## Calculated defect formation energy and density of states near the Fermi level for point defects in crystals that contain magnesium

The table below covers 14 point defects in crystals that contain magnesium. Its columns give the defect formation energy and density of states near the Fermi level. None of these values was measured. They come from LDA calculations in VASP.

```
crystal	crystal structure	defect	defect formation energy (eV)	DOS within 0.4 eV of the Fermi level (states/eV per atom)
MgB2	P6/mmm	B vacancy, cell of 23 atoms	1.932	0.198
Li4Mg3Cd	R-3m	Li vacancy (next to 1 Cd, 6 Li and 7 Mg), cell of 31 atoms	0.859	0.377
MgAg	R-3m	O interstitial, cell of 33 atoms	-3.357	0.300
MgSc4Al2Cd	R-3m	Al-on-Cd antisite, cell of 32 atoms	-0.330	0.668
Mg2PtSi	P6_3/mmc	Pt-on-Si antisite, cell of 32 atoms	0.029	0.207
Mg2Cu3Ag	R-3m	Cu-on-Ag antisite, cell of 24 atoms	-0.071	0.373
MgAl2	P-3m1	Al vacancy, cell of 26 atoms	0.880	0.384
Mg4P2Se	P4/mmm	P-on-Se antisite, cell of 28 atoms	1.835	0.483
Mg3Hf3Tl2	Amm2	Mg-on-Tl antisite (site 1 of 2), cell of 32 atoms	0.656	0.649
SrMg4Ti	P-6m2	Ti-on-Mg antisite (next to 6 Mg), cell of 36 atoms	1.647	1.037
MgGePb2N4	I-4	Pb vacancy (site 1 of 2), cell of 31 atoms	1.994	0.209
LiMg2Ga	Heusler	Li vacancy, cell of 31 atoms	0.084	0.210
Mg17Al6Tl6	C2	Tl vacancy (next to 1 Al, 9 Mg and 2 Tl), cell of 28 atoms	0.355	0.374
SrMg2	P6_3/mmc	O interstitial, cell of 37 atoms	-5.246	0.676
```

There is no clear link between the defect formation energy and the density of states near the Fermi level here. The Pb vacancy in MgGePb2N4 has the highest defect formation energy in the table, at 1.994 eV. The O interstitial in SrMg2 has the lowest defect formation energy, at -5.246 eV.

The defect energies are for neutral defects, with atoms exchanged with the pure elements.